# Crystals that contain germanium, with computed shear modulus, maximum zone-centre phonon frequency without LO shift, density and minimum optical phonon frequency

The following values of shear modulus, maximum zone-centre phonon frequency without LO shift, density and minimum optical phonon frequency were computed for 9 crystals that contain germanium. All calculations were performed with LDA in the unnamed code.

| crystal | shear modulus (GPa) | max. phonon at Γ, no LO shift (cm⁻¹) | density (g/cm³) | min. optical phonon at Γ (cm⁻¹) |
|---|---|---|---|---|
| HfSiGe2O8 (C2/m) | 138.1 | 843.9 | 7.02 | -42.0 |
| SiGe2SnO8 (C2/m) | 140.3 | 839.3 | 6.20 | 158.1 |
| TaGeC2 (P6_3mc) | 90.2 | 652.7 | 8.98 | 49.1 |
| Si11Ge (R3) | 61.7 | 504.2 | 2.66 | 88.1 |
| Si7Ge3 (Cm) | 60.6 | 499.9 | 3.38 | 90.8 |
| Ti2Pt2SiGe (P-4m2) | 71.1 | 345.3 | 9.80 | 114.6 |
| SiGeSn2 (Pmm2) | 33.1 | 342.9 | 5.22 | 49.3 |
| MnCoRhGe (F-43m) | 79.0 | 258.6 | 9.89 | 208.0 |
| BaGe (Cmcm) | 17.8 | 197.3 | 5.73 | 70.8 |

Of the crystals listed, SiGe2SnO8 has the highest shear modulus (140.3 GPa), while BaGe has the lowest shear modulus (17.8 GPa). The shear modulus and the maximum zone-centre phonon frequency without LO shift are seen to rise together in most cases, so that crystals with a higher shear modulus tend to show a higher maximum zone-centre phonon frequency without LO shift. If MnCoRhGe is compared with Si7Ge3, the tendency is seen to be reversed. The shear modulus of MnCoRhGe (79.0 GPa) is higher than that of Si7Ge3 (60.6 GPa), whereas its maximum zone-centre phonon frequency without LO shift (258.6 cm⁻¹) is lower than that of Si7Ge3 (499.9 cm⁻¹). In the table, imaginary phonon frequencies are written as negative numbers. A negative entry therefore indicates that the structure is not stable in this form. These calculations say nothing about whether each crystal can be made. Some of the crystals considered exist only on paper.